# Computed Young's modulus, bulk modulus, Poisson's ratio and mean nearest-neighbour distance, crystals of space group C222 that contain silicon

Calculations with SevenNet-l3i5 in SevenNet 0.13.0 gave the Young's modulus, bulk modulus, Poisson's ratio and mean nearest-neighbour distance of the 7 crystals of space group C222 that contain silicon in this table.

| crystal | Young's modulus (GPa) | bulk modulus (GPa) | Poisson's ratio | mean nearest-neighbour distance (Å) |
|---|---|---|---|---|
| W2MoSi6 | 204.2 | 209.19 | 0.337 | 2.5623 |
| Hf2CoNi3Si4 | 148.5 | 199.42 | 0.376 | 2.3758 |
| Hf2SiGeO8 | 169.0 | 191.45 | 0.353 | 1.8769 |
| Zr2CoNi3Si4 | 156.1 | 184.91 | 0.359 | 2.3845 |
| Ta2NbSi6 | 214.8 | 180.50 | 0.302 | 2.5844 |
| Ta3Si2Ge4 | 197.7 | 155.92 | 0.289 | 2.6196 |
| HfTi3Si8 | 168.4 | 152.54 | 0.316 | 2.5650 |

Where the mean nearest-neighbour distance is larger, the Poisson's ratio tends to be lower. Hf2CoNi3Si4 breaks this tendency: its mean nearest-neighbour distance is larger than that of Hf2SiGeO8 (2.3758 Å against 1.8769 Å), yet its Poisson's ratio is higher (0.376 against 0.353).